This table covers 11 films that contain vanadium. Its columns give the maximum atomic spin moment and work function. The numbers come from PBEsol calculations run in SIESTA. Keep in mind how the structures were prepared. They were relaxed earlier with PBE.

| crystal | crystal structure | film | max. spin moment of an atom (μB) | work function (eV) |
|---|---|---|---|---|
| VO2(100) | P4_2/mnm | 9.2 Å | 1.33 | 5.70 |
| VPt3(111) | Cu3Au type | 9.1 Å | 1.26 | 5.36 |
| TiVO4(010) | Cmmm | 13.1 Å | 1.05 | 5.32 |
| V4GaS8(001) | F-43m | 9.8 Å | 1.39 | 5.08 |
| VAu4(110) | I4/m | 9.2 Å | 2.40 | 4.91 |
| VCrBC(110) | – | 8 Å, Cr at the surface | 0.03 | 4.85 |
| VFeCoSi(110) | F-43m | 4.0 Å | 0.40 | 4.47 |
| NbVO4(100) | Imm2 | 6.0 Å | 1.59 | 4.29 |
| VNi2(010) | Immm | 5.3 Å | 1.12 | 4.15 |
| Zr2VN3(10-10) | – | 8 Å, V at the surface | 1.01 | 3.15 |
| Ta3V2W5(100) | – | 8 Å, V at the surface | 1.51 | 3.15 |

Next, compare the work function with the maximum atomic spin moment. In this table, the two show no clear relation. The work function hardly differs between VAu4(110) (4.91 eV) and VCrBC(110) (4.85 eV). The maximum atomic spin moment differs clearly: 2.40 μB for VAu4(110), 0.03 μB for VCrBC(110).